## Mean nearest-neighbour distance and surface energy for a set of films that contain nickel

The mean nearest-neighbour distance and surface energy of 8 films that contain nickel are listed below. They were computed with LAMMPS, using EAM.

```
crystal,crystal structure,film,mean nearest-neighbour distance (Å),surface energy (J/m²)
FeNi2Pt(110),Pmmm,6.2 Å,2.4759,2.192
FeNi(110),P4/nmm,7.0 Å,2.4215,1.828
FeNi2Pd2Pt(100),C2,4.3 Å,2.5255,1.776
CoNi3Pd2(010),Amm2,7.5 Å,2.4971,1.718
AlNi(001),Pmmn,5.1 Å,2.4546,1.712
NiPd3(001),C2/c,8.8 Å,2.6275,1.521
Al5Ni2(11-20),R-3m,4.2 Å,2.5352,1.428
NiCu2Ag(10-10),P-3m1,9.2 Å,2.5355,1.168
```

The mean nearest-neighbour distance of NiPd3(001) is 2.6275 Å, the largest in the table. The mean nearest-neighbour distance of FeNi(110) is 2.4215 Å, the smallest. The mean nearest-neighbour distance and the surface energy tend to move in opposite directions. Where the mean nearest-neighbour distance is larger, the surface energy is mostly lower. Compare FeNi2Pd2Pt(100) with AlNi(001). The mean nearest-neighbour distance is larger for FeNi2Pd2Pt(100) (2.5255 Å) than for AlNi(001) (2.4546 Å). Still, the surface energy of FeNi2Pd2Pt(100) is higher, at 1.776 J/m² against 1.712 J/m².